### Calculated densities of states near the Fermi level of crystals that contain ruthenium

The table lists the densities of states near the Fermi level of 17 crystals that contain ruthenium, calculated with SCAN in VASP. The geometries come from an earlier relaxation with PBE. Unlike the other columns, the mean atomic mass is not calculated but taken from the formula of each crystal.

| crystal | structure | mean atomic mass (u) | DOS within 0.2 eV of the Fermi level (states/eV per atom) |
|---|---|---|---|
| Ca2Ru2N3F3 | Fmm2 | 38.1 | 0.170 |
| IrRuSi2 | Pmn2_1 | 87.4 | 0.258 |
| Al3NiRu | I4mm | 48.1 | 0.301 |
| CoRuSi4 | R-3m | 45.4 | 0.304 |
| Ba2NbRuO6 | Fm-3m | 56.5 | 0.323 |
| HfNiRuSi2 | I-4m2 | 78.9 | 0.420 |
| ZrNiRuSi2 | I-4m2 | 61.4 | 0.435 |
| IrRuSi4 | R-3m | 67.6 | 0.519 |
| Al4NiRu | R-3m | 44.6 | 0.534 |
| RuSi2 | I4/mmm | 52.4 | 0.558 |
| TiNbRu2 | Pmma | 85.7 | 0.584 |
| PdIrRu2Si2 | P-6m2 | 92.8 | 0.772 |
| Co3Ni3Ru2 | P4mm | 69.4 | 0.826 |
| TiTa2NbRu4 | Cmmm | 113.4 | 0.854 |
| CrRu6Mo | Pmm2 | 94.3 | 0.946 |
| NiRu | P3m1 | 79.9 | 1.202 |
| TaRu3 | P6_3/mmc | 121.0 | 1.244 |

Crystals with a higher mean atomic mass tend to have a higher density of states near the Fermi level as well. The trend does not hold everywhere. Compared with RuSi2, IrRuSi2 has a higher mean atomic mass (87.4 u against 52.4 u), but its density of states near the Fermi level is lower (0.258 states/eV per atom against 0.558 states/eV per atom).